**Point defects in crystals that contain antimony and their defect formation energy and maximum shift of a host atom**

For 9 point defects in crystals that contain antimony, this entry gives defect formation energy and maximum shift of a host atom as obtained from PBEsol calculations in the unnamed code.

| crystal | crystal structure | defect | defect formation energy (eV) | max. shift of a host atom (Å) |
|---|---|---|---|---|
| K2NbSbO6 | Pmm2 | K-on-Sb antisite, cell of 40 atoms | 7.684 | 1.49 |
| ZrHf2Ni4Sb4 | I-42m | Sb-on-Hf antisite, cell of 33 atoms | 3.027 | 0.07 |
| Ga6InSb5As2 | R3m | As-on-Sb antisite (site 2 of 5), cell of 42 atoms | -0.270 | 0.15 |
| NaFe4Sb12 | Im-3 | Sb vacancy, cell of 33 atoms | 2.434 | 0.32 |
| Y8SbAs3Te4 | R-3m | Te vacancy (site 1 of 2), cell of 31 atoms | 3.460 | 0.13 |
| In4AgSbSe8 | R3m | Se vacancy (next to 3 In and 1 Sb), cell of 27 atoms | 1.096 | 0.72 |
| Ga4In3Sb6As | Cm | Sb vacancy (site 2 of 6), cell of 27 atoms | 2.074 | 1.13 |
| ZnSnSbAs | R3m | As-on-Sn antisite, cell of 28 atoms | 0.654 | 0.10 |
| Ga3InSb2As2 | Pmm2 | Sb vacancy (next to 2 Ga and 2 In), cell of 31 atoms | 1.752 | 0.64 |

The defect formation energy ranges from -0.270 eV for the As-on-Sb antisite in Ga6InSb5As2 to 7.684 eV for the K-on-Sb antisite in K2NbSbO6. Sorting the table by maximum shift of a host atom does not bring the defect formation energies into any clear order.